The density and volume per atom tabulated here were calculated for 14 crystals of three elements. The calculations used PET-OMAD-S and were run in UPET. The column for mean atomic mass follows from each formula alone and is independent of the calculations.

| crystal | structure | density (g/cm³) | mean atomic mass (u) | volume per atom (Å³) |
|---|---|---|---|---|
| Mg4Te3Se | P-43m | 3.696 | 69.87 | 31.39 |
| CsRb3H4 | Pm-3m | 2.974 | 49.17 | 27.45 |
| BaCd2As2 | P-3m1 | 6.354 | 102.40 | 26.76 |
| Zn5TeSe4 | Imm2 | 5.461 | 77.04 | 23.43 |
| ZnSiAs2 | I-42d | 4.723 | 60.83 | 21.39 |
| TaNbGe | P3m1 | 10.790 | 115.50 | 17.77 |
| CuAgS | Cmcm | 6.393 | 67.83 | 17.62 |
| Ti4Al3Si | Cmmm | 4.088 | 37.56 | 15.26 |
| Ba3Mo2O7 | I4/mmm | 6.921 | 59.66 | 14.31 |
| Zn2CdO3 | P6_3mc | 6.139 | 48.53 | 13.13 |
| LuPO4 | I4_1/amd | 6.379 | 44.99 | 11.71 |
| Zr3Ti2C5 | C2/m | 6.122 | 42.95 | 11.65 |
| Sc5InN6 | P-3m1 | 5.151 | 35.30 | 11.38 |
| WAsO4 | I4_1/a | 7.976 | 53.79 | 11.20 |

There is a general tendency for the mean atomic mass to be higher where the volume per atom is larger, although the pattern is not strict. Ti4Al3Si and WAsO4 illustrate an exception: the volume per atom of Ti4Al3Si (15.26 Å³) is larger than that of WAsO4 (11.20 Å³), but the mean atomic mass of Ti4Al3Si (37.56 u) is lower than that of WAsO4 (53.79 u). Another exception is found in CsRb3H4 and TaNbGe. Although CsRb3H4 has the larger volume per atom, at 27.45 Å³ compared with 17.77 Å³, its mean atomic mass is lower, being 49.17 u against 115.50 u for TaNbGe. TaNbGe and CuAgS have almost the same volume per atom (17.77 Å³ and 17.62 Å³) but a clearly different mean atomic mass (115.50 u and 67.83 u). Averaged over the 4 crystals that contain oxygen, the volume per atom is 12.59 Å³. For the remaining crystals the average is 20.41 Å³.